This memo covers 8 films that contain hafnium. For each one the table gives the density of states near the Fermi level and work function, calculated with rev-vdW-DF2 in CP2K 2026.2. Structural relaxation was done separately, with r2SCAN, before the calculations reported here.

```
crystal        crystal structure    film  DOS within 0.2 eV of the Fermi level (states/eV per atom)  work function (eV)
HfSi(001)                   Pnma   5.2 Å                                                        0.9                4.38
Hf2SiC(100)                 Imm2   9.3 Å                                                        0.7                4.10
Hf3Si2(101)               P4/mbm   9.6 Å                                                        0.8                3.92
HfTi3N2(010)                Amm2   3.5 Å                                                        0.8                3.84
HfN(10-10)             NiAs type   8.1 Å                                                        0.3                3.80
HfTaNbC3(010)               Imm2   9.0 Å                                                        0.2                3.71
Hf3N2(11-20)                R-3m  11.2 Å                                                        0.4                3.36
HfTi4N4(001)                I4/m   8.4 Å                                                        0.5                3.11
```

The data show a positive link between density of states near the Fermi level and work function, although some crystals may not follow it. Not every crystal fits. Compared with HfN(10-10), HfTi4N4(001) has a higher density of states near the Fermi level (0.5 states/eV per atom versus 0.3 states/eV per atom) but a smaller work function (3.11 eV versus 3.80 eV).